Electron affinity, minimum direct gap and ionisation energy of films that contain nitrogen

Here we look at 17 films that contain nitrogen. Their electron affinity, minimum direct gap and ionisation energy were calculated with r2SCAN, using the unnamed code, and are given in the table. All crystal structures come from an earlier relaxation with PBE.

| crystal | crystal structure | film | electron affinity (eV) | minimum direct gap (eV) | ionisation energy (eV) |
|---|---|---|---|---|---|
| Al5InN6(10-10) | P31m | 4.8 Å | 3.705 | 2.1 | 5.807 |
| Al5P3N2(11-20) | R3m | 7.2 Å | 3.758 | 2.0 | 5.660 |
| ScAlGaN3(010) | C2/c | 9.3 Å | 2.568 | 2.0 | 4.326 |
| GaIn2As2N(100) | Imm2 | 3.9 Å | 3.749 | 1.9 | 5.544 |
| ScAlIn2N4(010) | Cm | 6.9 Å | 3.536 | 1.6 | 5.093 |
| Ga3InN4(010) | Cm | 6.6 Å | 4.361 | 1.5 | 5.832 |
| AlGaPN(11-20) | R3m | 7.0 Å | 4.052 | 1.0 | 4.970 |
| Ga2AsN(11-20) | R3m | 5.4 Å | 4.586 | 0.9 | 5.153 |
| GaInN2(11-20) | R3m | 8.5 Å | 4.595 | 0.9 | 5.427 |
| AlGaIn3As3N2(010) | Cm | 5.8 Å | 4.343 | 0.8 | 5.170 |
| In4P3N(11-20) | R3m | 10.2 Å | 4.619 | 0.8 | 5.356 |
| GaIn3N4(010) | Cm | 8.7 Å | 4.821 | 0.7 | 5.554 |
| GaInAsN(11-20) | R3m | 7.4 Å | 4.507 | 0.5 | 4.768 |
| Au4N3F3(100) | C2 | 9.0 Å | 5.823 | 0.5 | 6.178 |
| ZnSnN2(100) | Pca2_1 | 8.9 Å | 4.918 | 0.4 | 5.170 |
| AlIn2As2N(100) | Imm2 | 7.7 Å | 4.642 | 0.4 | 4.995 |
| ScInN2(11-20) | R-3m | 6.5 Å | 4.175 | 0.3 | 4.421 |

Al5InN6(10-10) comes out with the largest minimum direct gap in the table, 2.1 eV, while ScInN2(11-20) has the smallest, 0.3 eV. In general, the electron affinity goes down as the minimum direct gap goes up, although not in every case. This does not hold for In4P3N(11-20) and ScInN2(11-20), though: the minimum direct gap of In4P3N(11-20) is larger (0.8 eV compared with 0.3 eV), yet its electron affinity is larger than that of ScInN2(11-20) (4.619 eV compared with 4.175 eV).